### Maximum zone-centre phonon frequency without LO shift, mean nearest-neighbour distance and density of crystals that contain arsenic

The maximum zone-centre phonon frequency without LO shift, mean nearest-neighbour distance and density given here for 8 crystals that contain arsenic come from PBE calculations in GPAW 26.7.0. Mean atomic mass is derived from composition and is not a calculated result.

\begin{tabular}{lrrrrr}
\hline
crystal & structure & max. phonon at Γ, no LO shift (cm⁻¹) & mean atomic mass (u) & mean nearest-neighbour distance (Å) & density (g/cm³) \\
\hline
AlAsN2 & P3m1 & 839 & 32 & 1.9283 & 3.73 \\
GaB2As3 & Imm2 & 627 & 53 & 2.1538 & 5.21 \\
Ga2BAs3 & P3m1 & 607 & 63 & 2.2906 & 5.04 \\
GaCo2As & P2\_1 & 300 & 66 & 2.3482 & 8.59 \\
GaIn2As3 & Imm2 & 239 & 87 & 2.5585 & 5.27 \\
Ga2In3As5 & Cm & 246 & 86 & 2.5671 & 5.25 \\
AlIn4As5 & Cm & 324 & 86 & 2.6116 & 5.06 \\
Na4AsBr & I4/mmm & 195 & 41 & 3.0698 & 2.34 \\
\hline
\end{tabular}

Where the mean nearest-neighbour distance is larger, the maximum zone-centre phonon frequency without LO shift is mostly lower. AlIn4As5 and GaIn2As3 run against the tendency. AlIn4As5 has the larger mean nearest-neighbour distance, 2.6116 Å against 2.5585 Å, yet the higher maximum zone-centre phonon frequency without LO shift, 324 cm⁻¹ against 239 cm⁻¹. Of the crystals, 3 contain indium. Their mean maximum zone-centre phonon frequency without LO shift is 270 cm⁻¹, against 514 cm⁻¹ for the rest.